### Calculated ionisation energy and minimum direct gap of films with (11-20) faces

VASP calculations at the LDA level were carried out for 12 films with (11-20) faces, and the resulting ionisation energy and minimum direct gap are tabulated below. The geometries used here had been relaxed with PBEsol.

```
crystal	crystal structure	film	ionisation energy (eV)	minimum direct gap (eV)
LiAgCl2(11-20)	R3m	4.0 Å	6.62	3.255
Zn2SeS(11-20)	P3m1	3.9 Å	6.35	2.854
AlP(11-20)	wurtzite	3.9 Å	6.16	2.292
AlGaO3(11-20)	R-3	9.8 Å	7.40	2.281
Ge(11-20)	P6_3/mmc	6.0 Å, H-capped	5.09	2.174
ScGaN2(11-20)	P3m1	10.1 Å	4.68	1.933
GeSn(11-20)	R-3m	4.3 Å, H-capped	5.08	1.711
In2CO(11-20)	P-6m2	3.9 Å	5.10	1.031
Al3AsP2(11-20)	P3m1	9.8 Å	5.72	0.995
CuH(11-20)	wurtzite	8.5 Å	4.81	0.907
GeSn4Te5(11-20)	R-3m	4.4 Å	4.61	0.518
InBP2(11-20)	R3m	5.4 Å	4.51	0.441
```

Among the crystals listed, LiAgCl2(11-20) has the largest minimum direct gap, at 3.255 eV, and InBP2(11-20) the smallest, at 0.441 eV. The ionisation energy is mostly higher where the minimum direct gap is larger.

Against this trend, the ionisation energy of ScGaN2(11-20) (4.68 eV) is lower than that of Al3AsP2(11-20) (5.72 eV), even though the minimum direct gap of ScGaN2(11-20) (1.933 eV) is larger than that of Al3AsP2(11-20) (0.995 eV). Although AlP(11-20) and AlGaO3(11-20) have almost equal minimum direct gaps, 2.292 eV and 2.281 eV, their ionisation energies are clearly different, at 6.16 eV and 7.40 eV.